Calculations with r2SCAN in VASP provided the formation energy and density of 17 crystals that contain hafnium, which are summarized in the table below. The mean atomic mass listed in the table is not a calculated result. It follows directly from the chemical formula.

<table>
<tr><th>crystal</th><th>structure</th><th>mean atomic mass (u)</th><th>formation energy (eV/atom)</th><th>density (g/cm³)</th></tr>
<tr><td>ZrHfTa2O8</td><td>Pm</td><td>63.3</td><td>−3.2249</td><td>9.5</td></tr>
<tr><td>HfSnO3</td><td>R3m</td><td>69.0</td><td>−2.7868</td><td>8.1</td></tr>
<tr><td>ZrHfZn2O6</td><td>Fm-3m</td><td>49.6</td><td>−2.1849</td><td>6.2</td></tr>
<tr><td>HfTi4N5</td><td>R-3m</td><td>44.0</td><td>−1.9618</td><td>7.3</td></tr>
<tr><td>Zr3HfS8</td><td>C222</td><td>59.1</td><td>−1.7113</td><td>4.1</td></tr>
<tr><td>HfTa5N6</td><td>P-6m2</td><td>97.3</td><td>−1.3624</td><td>15.0</td></tr>
<tr><td>HfTi3Se8</td><td>P1</td><td>79.5</td><td>−1.1342</td><td>6.3</td></tr>
<tr><td>CaHfSb2S2</td><td>P4mm</td><td>87.7</td><td>−1.1257</td><td>6.3</td></tr>
<tr><td>Hf2Ti6C5</td><td>R-3m</td><td>54.2</td><td>−0.8870</td><td>6.9</td></tr>
<tr><td>HfTi2WSi4</td><td>Pm</td><td>71.3</td><td>−0.5811</td><td>7.9</td></tr>
<tr><td>ZrHfAl6</td><td>Cmcm</td><td>54.0</td><td>−0.4866</td><td>5.3</td></tr>
<tr><td>Hf2Ti5NbSi8</td><td>Pmm2</td><td>57.1</td><td>−0.4792</td><td>6.1</td></tr>
<tr><td>ZrHfTi2Si6Ge2</td><td>C2</td><td>56.6</td><td>−0.4532</td><td>6.0</td></tr>
<tr><td>Hf2TiMoSi4</td><td>Pmmm</td><td>76.6</td><td>−0.3373</td><td>8.0</td></tr>
<tr><td>ZrHfWC</td><td>P-6m2</td><td>116.4</td><td>−0.2604</td><td>11.8</td></tr>
<tr><td>HfW3Si5</td><td>Cm</td><td>96.7</td><td>−0.2022</td><td>10.8</td></tr>
<tr><td>HfCu2</td><td>I4/mmm</td><td>101.9</td><td>−0.1226</td><td>11.4</td></tr>
</table>

Of all entries, Zr3HfS8 shows the lowest density, 4.1 g/cm³, and HfTa5N6 the highest, 15.0 g/cm³. The mean atomic mass and the density tend to rise together: a higher mean atomic mass usually comes with a higher density. Against this trend, Zr3HfS8 has a higher mean atomic mass than HfTi4N5 (59.1 u versus 44.0 u), and still the density of Zr3HfS8 is lower: 4.1 g/cm³ against 7.3 g/cm³. The heavier atoms of Zr3HfS8 would by themselves make it denser than HfTi4N5. However, its volume per atom of 23.90 Å³, compared with 9.95 Å³ for HfTi4N5, is large enough that Zr3HfS8 ends up less dense. Density is the ratio of mass to volume, so this accounts for the difference completely.